The 17 selenium-doped crystals in the table come with their distance to the site's neighbours and change in volume per atom. These are PBE+D3(BJ) results from VASP.

```
crystal    crystal structure                      defect  mean distance to neighbours (Å)  change in volume (%)
TaMoS4                  Pmmn  Se-doped, cell of 24 atoms                           2.5620                  0.96
TaMoTe2S2              P-6m2  Se-doped, cell of 24 atoms                           2.6230                  1.15
WMoP2Cl2                P3m1  Se-doped, cell of 24 atoms                           2.5196                 -0.25
VWTe2S2                P-6m2  Se-doped, cell of 24 atoms                           2.4464                 -0.97
ZrS2               CdI2 type  Se-doped, cell of 27 atoms                           2.6844                  0.76
BiSb2Te3                P3m1  Se-doped, cell of 36 atoms                           2.8432                 -0.79
LiTi3S6                P-3m1  Se-doped, cell of 30 atoms                           2.5419                  0.84
TaS2               CdI2 type  Se-doped, cell of 27 atoms                           2.5891                  0.91
TiPI                    P3m1  Se-doped, cell of 27 atoms                           2.5480                  1.03
SiS2                    Ibam  Se-doped, cell of 36 atoms                           2.2829                  0.71
PtPBr                   P3m1  Se-doped, cell of 27 atoms                           2.5436                 -4.72
ZrMoS4                 P-6m2  Se-doped, cell of 24 atoms                           2.5659                  0.85
NbCl4                   C2/m  Se-doped, cell of 30 atoms                           2.4952                  0.98
BiSbTe2                 P3m1  Se-doped, cell of 36 atoms                           2.8551                 -0.79
BiTeCl                P6_3mc  Se-doped, cell of 24 atoms                           2.9520                 -0.80
ReMoTeS3                P3m1  Se-doped, cell of 24 atoms                           2.5620                 -0.58
BiSb5Te6                P3m1  Se-doped, cell of 36 atoms                           2.8401                 -0.72
```

Knowing the change in volume per atom tells little about the distance to the site's neighbours here. Se-doped BiTeCl has the largest distance to the site's neighbours here (2.9520 Å). Se-doped SiS2 has the smallest (2.2829 Å).